Computed ionisation energy, band gap and electron affinity for a set of films that contain oxygen

The table lists the ionisation energy, band gap and electron affinity of 18 films that contain oxygen. We calculate all values with PBE in VASP.

<table>
<tr><th>crystal</th><th>crystal structure</th><th>film</th><th>ionisation energy (eV)</th><th>band gap (eV)</th><th>electron affinity (eV)</th></tr>
<tr><td>SnO2(110)</td><td>rutile</td><td>10.2 Å</td><td>7.253</td><td>0.706</td><td>6.548</td></tr>
<tr><td>CdSnO3(001)</td><td>Pnma</td><td>11.1 Å</td><td>6.606</td><td>0.613</td><td>5.993</td></tr>
<tr><td>TiSnO4(010)</td><td>Cmmm</td><td>13.4 Å</td><td>7.265</td><td>1.770</td><td>5.495</td></tr>
<tr><td>SiO2(10-10)</td><td>P3_121</td><td>15.9 Å</td><td>7.438</td><td>2.470</td><td>4.968</td></tr>
<tr><td>CdPdO2(110)</td><td>Pmna</td><td>3.5 Å</td><td>5.478</td><td>0.636</td><td>4.842</td></tr>
<tr><td>BaAu2PbO4(010)</td><td>C2/m</td><td>7.6 Å</td><td>4.805</td><td>0.202</td><td>4.603</td></tr>
<tr><td>Li2IrReO6(11-20)</td><td>R-3</td><td>5.1 Å</td><td>4.970</td><td>0.388</td><td>4.581</td></tr>
<tr><td>AlGaO3(10-11)</td><td>R-3</td><td>16.3 Å</td><td>7.030</td><td>2.506</td><td>4.524</td></tr>
<tr><td>AlAuO2(10-10)</td><td>P6_3/mmc</td><td>5.1 Å</td><td>4.797</td><td>0.316</td><td>4.480</td></tr>
<tr><td>InCuO2(11-20)</td><td>P6_3/mmc</td><td>5.0 Å</td><td>4.674</td><td>0.269</td><td>4.406</td></tr>
<tr><td>ZnSnO3(0001)</td><td>R-3</td><td>4.8 Å</td><td>6.689</td><td>2.374</td><td>4.315</td></tr>
<tr><td>AlIn2Cu3O6(010)</td><td>C2/m</td><td>4.8 Å</td><td>4.319</td><td>0.298</td><td>4.021</td></tr>
<tr><td>TaAlN2O(010)</td><td>Cc</td><td>6.1 Å</td><td>4.989</td><td>1.252</td><td>3.736</td></tr>
<tr><td>HfTiO4(100)</td><td>I-4m2</td><td>3.9 Å</td><td>7.218</td><td>3.633</td><td>3.585</td></tr>
<tr><td>Y2O3(010)</td><td>Pbcn</td><td>5.8 Å</td><td>5.355</td><td>2.674</td><td>2.681</td></tr>
<tr><td>Li2PdO2(010)</td><td>Immm</td><td>3.8 Å</td><td>3.810</td><td>1.279</td><td>2.531</td></tr>
<tr><td>LaAgO2(11-20)</td><td>P6_3/mmc</td><td>7.7 Å</td><td>4.305</td><td>2.453</td><td>1.851</td></tr>
<tr><td>CaMgZnO3(001)</td><td>–</td><td>9 Å, Ca at the surface</td><td>2.885</td><td>1.342</td><td>1.544</td></tr>
</table>

SiO2(10-10) has the highest ionisation energy in the table (7.438 eV), and CaMgZnO3(001) has the lowest ionisation energy (2.885 eV). A larger electron affinity mostly goes with a higher ionisation energy in this set. The trend does not hold for BaAu2PbO4(010) and HfTiO4(100). Although the electron affinity of BaAu2PbO4(010) is larger (4.603 eV against 3.585 eV), its ionisation energy is lower (4.805 eV against 7.218 eV).